## Table of maximum zone-centre phonon frequency without LO shift and shear modulus for crystals of three elements

Calculations with PET-OMAD-S in UPET 0.3.1 gave the maximum zone-centre phonon frequency without LO shift and shear modulus of 10 crystals of three elements, which the table reports.

| crystal | structure | max. phonon at Γ, no LO shift (cm⁻¹) | shear modulus (GPa) |
|---|---|---|---|
| YInN2 | P4/nmm | 590 | 102.77 |
| Lu2In3Sn3 | Pmm2 | 137 | 16.65 |
| Ge3Pb5C2 | I-4m2 | 425 | 18.62 |
| ZrPtSi2 | Pmn2_1 | 371 | 63.34 |
| CdCu4S5 | R3m | 327 | 17.15 |
| ZnSnAs2 | I-42d | 240 | 29.08 |
| HfNbSi2 | Pmc2_1 | 419 | 95.63 |
| Pt4SiGe | C2/m | 367 | 53.12 |
| Y2CdS4 | I-42d | 331 | 25.56 |
| CaLiAs | P-62m | 379 | 36.94 |

The maximum zone-centre phonon frequency without LO shift ranges from 137 cm⁻¹ for Lu2In3Sn3 to 590 cm⁻¹ for YInN2. In most cases, a higher shear modulus goes with a higher maximum zone-centre phonon frequency without LO shift. Compared with Ge3Pb5C2, Pt4SiGe has a higher shear modulus (53.12 GPa against 18.62 GPa) but a maximum zone-centre phonon frequency without LO shift that is lower (367 cm⁻¹ against 425 cm⁻¹). This pair runs against the tendency.